**Minimum direct gap and effective electron mass of crystals of space group R-3m, calculated**

Scope: 9 crystals of space group R-3m. Quantities: minimum direct gap and effective electron mass. All were calculated with WC in FLEUR. The crystal structures were relaxed beforehand with r2SCAN.

```
crystal   minimum direct gap (eV)  electron mass (mₑ)
AlIn3N4                      0.81                 0.1
Mg2TeSe                      1.28                 0.2
YSc2GaN4                     1.40                 0.3
NaGaSe2                      0.86                 0.3
YGaN2                        1.81                 0.4
ScInS2                       1.24                 0.9
LaTlS2                       2.46                 0.9
HfTiO4                       1.79                 1.0
LaTlSe2                      2.03                 1.4
```

Crystals with a larger minimum direct gap mostly have a larger effective electron mass as well. YSc2GaN4 and ScInS2 do not fit. With 1.40 eV against 1.24 eV, YSc2GaN4 has the larger minimum direct gap. Its effective electron mass, 0.3 mₑ, is nonetheless smaller than that of ScInS2, 0.9 mₑ. The 3 crystals that contain nitrogen have a mean effective electron mass of 0.3 mₑ. The others average 0.8 mₑ.